**Maximum atomic spin moments across crystals that contain platinum**

Table of maximum atomic spin moments for 8 crystals that contain platinum. The calculations were done in VASP with LAK. Structures come from an earlier relaxation with PBEsol. The mean atomic mass is not a calculated result. It follows directly from the formula.

```
crystal      structure  max. spin moment of an atom (μB)  mean atomic mass (u)
Fe3NiCuPt           Pm                             3.015                    81
MnFe2Ni5Pt4       Pmmm                             3.855                   103
FeCo6Pt         P4/mmm                             2.863                    76
Fe2NiPt         P4/mmm                             3.112                    91
FePd6Pt         P4/mmm                             3.529                   111
MnFe2Ni6Pt3       Pmm2                             3.838                    92
Fe2NiPt           Pmmm                             3.101                    91
MnFe3Ni2Pt2       Amm2                             3.765                    91
```

Of all crystals in the table, MnFe2Ni5Pt4 has the largest maximum atomic spin moment (3.855 μB) and FeCo6Pt the smallest maximum atomic spin moment (2.863 μB). Mean atomic mass and maximum atomic spin moment tend to go up together here: where the mean atomic mass is higher, the maximum atomic spin moment is mostly larger as well. FePd6Pt and MnFe2Ni6Pt3 don't fit this. The mean atomic mass of FePd6Pt is higher (111 u vs. 92 u), but its maximum atomic spin moment of 3.529 μB is smaller than the 3.838 μB of MnFe2Ni6Pt3. One caveat: calculations of this type can't tell whether all of these crystals can be made, and some are only on paper.